The calculations cover 13 films with (110) faces. They were run with PBEsol in VASP. The table collects the resulting work function and density of states near the Fermi level. These calculations use structures that were relaxed with PBE.

```
crystal        crystal structure                    film  work function (eV)  DOS within 0.2 eV of the Fermi level (states/eV per atom)
Mo(110)                        –  9 Å, Mo at the surface                4.71                                                        1.0
TiRu(110)              CsCl type                   4.4 Å                4.49                                                        0.8
FeCo(110)              CsCl type                  10.0 Å                4.93                                                        0.7
ReWB(110)                   Fmmm                   8.1 Å                4.52                                                        0.7
LiInCdNi(110)              F-43m                   9.0 Å                4.18                                                        0.4
LaPtGe(110)               I4_1md                   6.1 Å                3.59                                                        0.7
AlRu(110)              CsCl type                  10.6 Å                4.82                                                        1.0
WSi2(110)                 I4/mmm                   9.1 Å                4.43                                                        0.5
TiSi(110)              rock salt                   5.4 Å                4.52                                                        0.8
Fe3Si(110)                 Fm-3m                   4.0 Å                4.75                                                        1.1
TiTaSi4(110)                F222                   8.3 Å                4.28                                                        0.6
PdIr(110)                 P4/mmm                   9.7 Å                5.37                                                        1.5
HfPdBi(110)                 I4mm                  11.9 Å                4.02                                                        0.7
```

PdIr(110) has the highest density of states near the Fermi level here, 1.5 states/eV per atom. LiInCdNi(110) has the lowest, 0.4 states/eV per atom. Crystals with a larger work function mostly have a higher density of states near the Fermi level as well. This is a tendency, not a strict rule. An exception appears with WSi2(110) and LaPtGe(110). Of the two, WSi2(110) has the larger work function: 4.43 eV versus 3.59 eV. Its density of states near the Fermi level, however, is lower: 0.5 states/eV per atom versus 0.7 states/eV per atom.